Table of crystals of space group R3m with volume per atom, density and minimum direct gap

We calculated the volume per atom, density and minimum direct gap of 13 crystals of space group R3m. The method was r2SCAN+rVV10. The calculations ran in VASP. The mean atomic mass comes from the formula alone. No calculation was needed for it. Whether all of these crystals can be made is not answered by such calculations. Some of them have only been studied on paper.

```
crystal    volume per atom (Å³)  density (g/cm³)  minimum direct gap (eV)  mean atomic mass (u)
MoTeSe                   23.070             7.26                     1.37                 100.8
MoSe2                    20.701             6.79                     1.55                  84.6
SbAsTe2Se                28.755             6.13                     0.54                 106.2
MoSeS                    19.239             5.95                     1.68                  69.0
ScAsTeSe2                25.004             5.38                     0.45                  81.1
ScSbSe3                  25.543             5.25                     1.10                  80.7
Sn4TeS7                  23.718             4.82                     0.32                  68.9
CdSnS2                   27.082             4.53                     0.89                  73.8
GeS                      20.439             4.25                     0.51                  52.3
CaTiO3                   11.502             3.92                     3.16                  27.2
GaAlP2                   20.247             3.25                     2.30                  39.7
LiYPCl                   22.064             3.05                     2.63                  40.6
Mg2AsBr                  28.187             3.00                     0.46                  50.9
```

As a rule, a larger volume per atom goes with a smaller minimum direct gap in this table. An exception is SbAsTe2Se. Its volume per atom of 28.755 Å³ is larger than the 23.718 Å³ of Sn4TeS7. Its minimum direct gap of 0.54 eV is larger than the 0.32 eV of Sn4TeS7. Averaged over the 3 crystals that contain arsenic, the minimum direct gap is 0.48 eV. Averaged over the others, it is 1.55 eV. A similar volume per atom does not mean a similar minimum direct gap. GeS and GaAlP2 show this. Their volumes per atom are 20.439 Å³ and 20.247 Å³, their minimum direct gaps 0.51 eV and 2.30 eV. The largest minimum direct gap in the table belongs to CaTiO3, at 3.16 eV. The smallest belongs to Sn4TeS7, at 0.32 eV.